For 13 films that contain silver, the table gives the minimum direct gap and surface energy calculated with PBEsol in VASP 6.6.1.

| crystal | crystal structure | film | minimum direct gap (eV) | surface energy (J/m²) |
|---|---|---|---|---|
| InAgGe2O6(11-20) | R-3 | 7.8 Å | 1.028 | 0.55 |
| KAg2SbTe4(100) | I-42m | 18.3 Å | 0.394 | 0.15 |
| BaAg2S2(11-20) | P-3m1 | 6.5 Å | 1.150 | 0.48 |
| NaAgCl2(110) | P4/mmm | 5.5 Å | 2.702 | 0.17 |
| AgGaS2(110) | I-42d | 10.0 Å | 1.711 | 0.42 |
| AgBiS2(11-20) | R-3m | 6.2 Å | 0.703 | 0.39 |
| CuAgO(100) | P4_322 | 4.4 Å | 0.243 | 0.70 |
| Li3AgPCl(11-20) | R3m | 3.5 Å | 1.542 | 0.49 |
| AlAgS2(11-20) | P3m1 | 15.7 Å | 1.537 | 0.41 |
| BaAgAs(11-20) | P6_3/mmc | 4.6 Å | 0.799 | 0.76 |
| RbHfAgTe3(010) | P2_1/m | 8.3 Å | 1.246 | 0.33 |
| LuAgSe2(001) | P2_12_12_1 | 6.7 Å | 2.272 | 0.46 |
| AlAgO2(10-10) | P6_3/mmc | 5.0 Å | 2.563 | 0.94 |

Of all entries, AlAgO2(10-10) has the highest surface energy, at 0.94 J/m², and KAg2SbTe4(100) the lowest, at 0.15 J/m². For this set of crystals, minimum direct gap and surface energy vary without any clear connection.